### A look at bulk modulus and Poisson's ratio in crystals that contain iron

What follows are the calculated bulk modulus and Poisson's ratio of 11 crystals that contain iron. The method was PET-OMat-S, and the program was UPET 0.3.1.

\begin{tabular}{lrr}
\hline
crystal & bulk modulus (GPa) & Poisson's ratio \\
\hline
GaFe (CsCl type) & 165.4 & 0.35 \\
FeNi2Au (Pmma) & 158.5 & 0.34 \\
FeNi2Mo2 (C2/m) & 218.3 & 0.34 \\
MgZnFeNi (Pmm2) & 93.7 & 0.33 \\
FeCoNi2 (P4mm) & 176.0 & 0.32 \\
Hf2NbFeO8 (Cmm2) & 195.3 & 0.30 \\
MnFe2Co2Ni7 (Pmmm) & 174.8 & 0.28 \\
Fe3Co2Pt3 (P-4m2) & 137.6 & 0.28 \\
MnFe3Ni2Pt2 (Pmmm) & 126.4 & 0.25 \\
LaGa5Fe (P4/mmm) & 73.1 & 0.22 \\
Mn2FeCo (Pmm2) & 180.0 & 0.21 \\
\hline
\end{tabular}

Sorting the crystals by bulk modulus does not sort them by Poisson's ratio in any recognisable way. FeNi2Mo2 has the highest bulk modulus in the table. The lowest belongs to LaGa5Fe.